For 15 crystals that contain lithium, the minimum direct gaps given below were calculated at the WC level using ABINIT. The structures used here are those obtained from an earlier relaxation with PBEsol. The mean atomic mass column follows from the formulas and is not an outcome of the calculations.

| crystal | structure | mean atomic mass (u) | minimum direct gap (eV) |
|---|---|---|---|
| BaLiAs | P-6m2 | 73 | 0.5 |
| LiZnN | half-Heusler | 29 | 0.7 |
| LiPbBr3 | cubic perovskite | 91 | 1.4 |
| LiZnP | half-Heusler | 34 | 1.6 |
| NaLi2Sb | Heusler | 40 | 1.7 |
| Li2WSnO6 | P4/m | 41 | 2.5 |
| Li8PbO6 | R-3 | 24 | 2.6 |
| LiInW2O8 | P2 | 51 | 3.1 |
| Li6MgI8 | Fm-3m | 72 | 3.4 |
| LiAgB2H8 | P3m1 | 12 | 3.5 |
| Li4TiO4 | Cmcm | 16 | 4.7 |
| LiCNO | R3m | 12 | 4.9 |
| RbLiMgF4 | P4/mmm | 28 | 5.7 |
| Li6MgCl8 | Fm-3m | 23 | 6.1 |
| LiF | rock salt | 13 | 9.1 |

Of all entries, the minimum direct gap is largest for LiF, at 9.1 eV, and smallest for BaLiAs, at 0.5 eV. The table shows minimum direct gap and mean atomic mass moving in opposite directions: where the minimum direct gap is larger, the mean atomic mass is mostly lower. The tendency does not hold for Li6MgI8 compared with LiZnN. Although the minimum direct gap of Li6MgI8 is larger, 3.4 eV as opposed to 0.7 eV, its mean atomic mass of 72 u is higher than the 29 u of LiZnN. Li6MgCl8 and LiAgB2H8 also do not follow the trend. The minimum direct gap is larger for Li6MgCl8 (6.1 eV) than for LiAgB2H8 (3.5 eV), while the mean atomic mass of Li6MgCl8 (23 u) is higher than that of LiAgB2H8 (12 u). Averaged over the 3 crystals that contain magnesium, the minimum direct gap is 5.1 eV. For the remaining crystals the mean is 3.0 eV.